The calculations used PBEsol in VASP 6.6.1 and cover 11 crystals of space group R3. For each, the table gives the volume per atom, formation energy and band gap.

```json
[
  {"crystal": "In4AgAu3", "volume per atom (Å³)": 20.677, "formation energy (eV/atom)": -0.1544, "band gap (eV)": 0.0},
  {"crystal": "NaTa2AgO6", "volume per atom (Å³)": 11.934, "formation energy (eV/atom)": -2.3868, "band gap (eV)": 1.9},
  {"crystal": "YInNi2O6", "volume per atom (Å³)": 10.344, "formation energy (eV/atom)": -1.7198, "band gap (eV)": 0.0},
  {"crystal": "Al9Co4Ni2", "volume per atom (Å³)": 13.372, "formation energy (eV/atom)": -0.5158, "band gap (eV)": 0.0},
  {"crystal": "Zr3HfZn4O12", "volume per atom (Å³)": 11.565, "formation energy (eV/atom)": -2.6626, "band gap (eV)": 3.6},
  {"crystal": "Co3PdSi3Ge", "volume per atom (Å³)": 11.712, "formation energy (eV/atom)": -0.5140, "band gap (eV)": 0.0},
  {"crystal": "KHgAs3O6", "volume per atom (Å³)": 19.303, "formation energy (eV/atom)": -1.1727, "band gap (eV)": 1.5},
  {"crystal": "TiAl9Ni2Pt3", "volume per atom (Å³)": 15.615, "formation energy (eV/atom)": -0.6372, "band gap (eV)": 0.0},
  {"crystal": "Ag6SbPS6", "volume per atom (Å³)": 20.823, "formation energy (eV/atom)": -0.1137, "band gap (eV)": 0.9},
  {"crystal": "Nb3AlPtMo3", "volume per atom (Å³)": 15.946, "formation energy (eV/atom)": -0.2644, "band gap (eV)": 0.0},
  {"crystal": "Li2IrMoO6", "volume per atom (Å³)": 9.941, "formation energy (eV/atom)": -1.7137, "band gap (eV)": 0.0}
]
```

- A higher formation energy generally goes with a larger volume per atom, although not in every case.
- The tendency does not hold for Co3PdSi3Ge and KHgAs3O6. Although Co3PdSi3Ge has a higher formation energy, -0.5140 eV/atom compared with -1.1727 eV/atom, its volume per atom of 11.712 Å³ is smaller than the 19.303 Å³ of KHgAs3O6.
- A mean volume per atom of 17.811 Å³ is found for the 3 crystals that contain silver, while the other crystals average 13.475 Å³.